**Lattice parameter c and volume per atom of crystals of space group Pm that contain sulfur: calculated values**

Using SIESTA 5.4.2 and AM05, we determined the lattice parameter c and volume per atom of 10 crystals of space group Pm that contain sulfur. The table summarizes these results.

```
crystal	c (Å)	volume per atom (Å³)
ZnBe3SO3	5.4850	10.008
Rb2S3N2O3	6.7480	23.182
Rb2Se2SN2O3	6.8807	25.212
ZnCd3S4	7.0555	23.712
Zn4Te2SeS	7.1511	25.053
MgZn3Te2SeS	7.2284	26.078
Mg2Zn2Te2SeS	7.3467	27.124
Mg3ZnTe2SeS	7.4769	28.219
ZnHg3TeSe2S	7.4962	28.350
Mg4Te2SeS	7.5775	29.358
```

Across the table, the volume per atom and the lattice parameter c mostly increased together. Against this tendency, the volume per atom of Rb2Se2SN2O3 (25.212 Å³) exceeded that of ZnCd3S4 (23.712 Å³), while the lattice parameter c of Rb2Se2SN2O3, at 6.8807 Å, was smaller than that of ZnCd3S4, at 7.0555 Å.